## Computed density, longitudinal speed of sound, volume per atom and Young's modulus of selected crystals that contain tungsten

The following table gives calculated density, longitudinal speed of sound, volume per atom and Young's modulus for 11 crystals that contain tungsten. The calculations used SevenNet-l3i5 and were carried out with SevenNet.

| crystal | density (g/cm³) | longitudinal speed of sound (km/s) | volume per atom (Å³) | Young's modulus (GPa) |
|---|---|---|---|---|
| HfRu2W (Pmmm) | 14.3 | 4.05 | 16.3 | 61 |
| NiPt4W2Si5 (Pm) | 12.5 | 4.40 | 14.9 | 116 |
| NbW3Si6Ge2 (C2/m) | 9.2 | 5.96 | 14.4 | 239 |
| TiW3Si5 (Cm) | 9.7 | 5.58 | 14.1 | 190 |
| W3P2N (P-62c) | 13.7 | 5.98 | 12.7 | 371 |
| ZrWO4 (Pc) | 7.8 | 6.13 | 12.0 | 181 |
| Co12W (Im-3) | 9.9 | 5.00 | 11.5 | 88 |
| WSe3O12 (R-3) | 6.0 | 6.43 | 10.6 | 239 |
| WMoN2 (P-3m1) | 12.4 | 6.25 | 10.3 | 327 |
| WMoN2 (Pmma) | 12.5 | 6.47 | 10.2 | 351 |
| MnW3B8 (Pm) | 10.6 | 6.73 | 9.0 | 338 |

MnW3B8 shows the highest longitudinal speed of sound in the set, 6.73 km/s, while HfRu2W shows the lowest, 4.05 km/s. A larger volume per atom goes, for most of the crystals, with a lower longitudinal speed of sound. The tendency does not hold for NbW3Si6Ge2 and Co12W. Although the volume per atom of NbW3Si6Ge2 is larger (14.4 Å³ compared with 11.5 Å³), its longitudinal speed of sound, 5.96 km/s, is higher than that of Co12W, 5.00 km/s.